For 9 films with (100) faces, the ionisation energy, minimum direct gap and electron affinity were calculated with rSCAN using GPAW, and the results are given below. The geometries had been relaxed with a different method, PBEsol, prior to these calculations.

| crystal | crystal structure | film | ionisation energy (eV) | minimum direct gap (eV) | electron affinity (eV) |
|---|---|---|---|---|---|
| Al2O3(100) | C2/m | 11.5 Å | 7.3 | 5.3 | 2.2 |
| CsSrBr3(100) | Pnma | 8.4 Å | 6.9 | 4.8 | 2.1 |
| HfO2(100) | P4_2/nmc | 10.7 Å | 6.0 | 4.3 | 1.8 |
| AlGaO3(100) | C2/m | 5.8 Å | 7.3 | 3.8 | 3.4 |
| LiSbBr2F2(100) | Pmn2_1 | 7.8 Å | 7.0 | 3.5 | 3.5 |
| BaLiTeF(100) | P4/nmm | 4.5 Å | 5.1 | 2.6 | 2.5 |
| Zn3Se2S(100) | Cmc2_1 | 17.6 Å | 6.2 | 2.5 | 3.7 |
| BaCu2S2(100) | I4/mmm | 7.7 Å | 3.9 | 0.7 | 3.2 |
| CuAsS(100) | Pnma | 11.3 Å | 4.5 | 0.4 | 4.2 |

The calculated electron affinity was largest for CuAsS(100) (4.2 eV) and smallest for HfO2(100) (1.8 eV). Crystals with a larger electron affinity mostly had a smaller minimum direct gap. One exception was Al2O3(100): its electron affinity was larger than that of HfO2(100) (2.2 eV against 1.8 eV), yet its minimum direct gap was larger (5.3 eV against 4.3 eV). The comparison of AlGaO3(100) with BaLiTeF(100) gave another exception. AlGaO3(100) had the larger electron affinity, at 3.4 eV against 2.5 eV, and yet its minimum direct gap was larger, at 3.8 eV against 2.6 eV. The mean electron affinity was 3.7 eV for the 3 crystals that contain sulfur, and 2.6 eV for the rest.